### Band gap, minimum optical phonon frequency, static permittivity and maximum zone-centre phonon frequency without LO shift for a set of crystals of two elements

Calculated values of the band gap, minimum optical phonon frequency, static permittivity and maximum zone-centre phonon frequency without LO shift follow for 8 crystals of two elements. The method is r2SCAN+D3(BJ), and the program is the unnamed code.

| crystal | band gap (eV) | min. optical phonon at Γ (cm⁻¹) | static relative permittivity | max. phonon at Γ, no LO shift (cm⁻¹) |
|---|---|---|---|---|
| Li2O (antifluorite) | 5.8 | 485.2 | 7 | 564.6 |
| SrO (P6_3/mmc) | 3.1 | 125.4 | 9 | 325.5 |
| CdS (P6_3mc) | 1.6 | 24.8 | 9 | 302.4 |
| TiO2 (P6_222) | 3.9 | -49.1 | 8 | 996.4 |
| TeO3 (R-3c) | 2.0 | 228.3 | 13 | 853.1 |
| CdCl2 (CdI2 type) | 4.3 | 137.1 | 6 | 231.1 |
| CdCl2 (R-3m) | 4.2 | 134.6 | 6 | 231.9 |
| GaN (wurtzite) | 2.4 | 142.2 | 10 | 704.5 |

A larger band gap generally goes with a lower static permittivity. An exception: Li2O, with a larger band gap than CdCl2 (R-3m) (5.8 eV against 4.2 eV), has a static permittivity of 7, which is higher than the 6 of CdCl2 (R-3m). In the table, Li2O has the largest band gap, at 5.8 eV, and CdS has the smallest band gap, at 1.6 eV. Convention: a minus sign on a phonon frequency marks it as imaginary. Any such value means that the structure, as given, is not stable.